Crystals that contain antimony: minimum optical phonon frequency and Fermi velocity

These are calculated values, not measured ones: minimum optical phonon frequency and Fermi velocity for 10 crystals that contain antimony, computed with AM05 using VASP 6.6.1.

```
crystal	structure	min. optical phonon at Γ (cm⁻¹)	mean Fermi velocity (×10⁵ m/s)
MnNiSb	half-Heusler	187	8.1
MgPtSb	half-Heusler	137	8.1
MnPtSb	half-Heusler	169	7.8
MgAgSb	half-Heusler	136	7.2
MgAuSb	half-Heusler	123	7.0
KAg2Sb	Heusler	45	6.8
LiMgSb	half-Heusler	140	5.9
PtReSb	half-Heusler	107	2.6
TiNiSb	half-Heusler	215	2.3
FeNiSb	half-Heusler	170	1.7
```

For this set, knowing the minimum optical phonon frequency tells you little about the Fermi velocity. KAg2Sb sits at the low end with a minimum optical phonon frequency of 45 cm⁻¹, and TiNiSb at the high end with 215 cm⁻¹. Split the table into the 3 crystals that contain nickel and the others: the mean minimum optical phonon frequency is 191 cm⁻¹ for the first group and 122 cm⁻¹ for the second.